The table below lists the net spin moment per atom and density of states near the Fermi level of 18 films with (110) faces, all calculated with RPBE in SIESTA 5.4.2. Structural relaxation was carried out earlier with PBEsol and not repeated for these calculations.

| crystal | crystal structure | film | net moment per atom (μB) | DOS within 0.2 eV of the Fermi level (states/eV per atom) |
|---|---|---|---|---|
| Ni(110) | fcc | 18.4 Å | 0.7 | 1.673 |
| AlFe2Co(110) | – | 8 Å, Co at the surface | 1.5 | 1.304 |
| Co4Rh(110) | I4/m | 4.0 Å | 1.7 | 1.256 |
| TiAlFe2(110) | – | 8 Å, Ti at the surface | 0.3 | 1.083 |
| FeNiPt2(110) | Pmmm | 8.6 Å | 1.1 | 1.033 |
| FeNi(110) | P4/mmm | 7.0 Å | 1.7 | 1.007 |
| AlFe2Rh(110) | – | 8 Å, Rh at the surface | 1.5 | 0.983 |
| AlFe(110) | – | 8 Å, Al at the surface | 0.7 | 0.879 |
| MnFePdSi(110) | F-43m | 4.1 Å | 1.4 | 0.797 |
| FeRh(110) | CsCl type | 8.4 Å | 2.1 | 0.751 |
| Mn2CdSi(110) | P4/mmm | 3.9 Å | 1.6 | 0.723 |
| MnInNi2(110) | Heusler | 6.3 Å | 1.1 | 0.651 |
| MnNi2Sn(110) | Heusler | 8.4 Å | 1.1 | 0.613 |
| FeCo(110) | – | 8 Å, Fe at the surface | 2.2 | 0.605 |
| CoMoSi(110) | half-Heusler | 5.8 Å | 0.0 | 0.591 |
| AlFeCo2(110) | – | 8 Å, Al at the surface | 1.3 | 0.580 |
| GaFeCo2(110) | – | 8 Å, Ga at the surface | 1.3 | 0.541 |
| FeNiB2(110) | Amm2 | 6.2 Å | 0.1 | 0.490 |

For the density of states near the Fermi level, the extremes are Ni(110) (1.673 states/eV per atom) and FeNiB2(110) (0.490 states/eV per atom), the former being the highest and the latter the lowest. We find no clear pattern linking the density of states near the Fermi level to the net spin moment per atom in this set.